Calculated formation energy, lattice parameter a and density for crystals of the CsCl type

We report the formation energy, lattice parameter a and density of 8 crystals of the CsCl type. Each value was calculated with PET-MAD-S 1.6, as implemented in UPET 0.3.1.

```
crystal	formation energy (eV/atom)	a (Å)	density (g/cm³)
CuPt	-0.131	3.00	15.9
InS	-0.242	3.45	5.9
NbRu	-0.248	3.17	10.1
VRu	-0.295	2.99	9.4
AlAg	0.055	3.21	6.7
TlI	-0.881	4.26	7.1
TaRu	-0.350	3.15	14.9
RuGe	-0.226	3.01	10.6
```

The lattice parameter a mostly decreases as the density increases. TaRu departs from this trend. Its density is higher than that of VRu (14.9 g/cm³ against 9.4 g/cm³), yet its lattice parameter a is larger (3.15 Å against 2.99 Å). TlI has the largest lattice parameter a in the table, and VRu has the smallest lattice parameter a.